The minimum direct gaps of 8 crystals with the wurtzite structure were calculated with SCAN in GPAW 26.7.0, and the results are collected in the following table. The crystal structures used here had previously been relaxed with PBE. Of the quantities in the table, the mean atomic mass alone is fixed by the formula and is not a calculated result.

```
crystal	mean atomic mass (u)	minimum direct gap (eV)
BeO	12.5	8.255
AlN	20.5	4.733
BP	20.9	3.062
GaN	41.9	2.177
BeSe	44.0	4.535
GaP	50.3	1.647
BeTe	68.3	3.077
ZnSe	72.2	1.678
```

The minimum direct gap ranges from 1.647 eV for GaP to 8.255 eV for BeO. A higher mean atomic mass is, for most entries, accompanied by a smaller minimum direct gap. One exception concerns BeSe and BP. The mean atomic mass is higher for BeSe (44.0 u) than for BP (20.9 u), whereas the minimum direct gap is larger for BeSe (4.535 eV) than for BP (3.062 eV).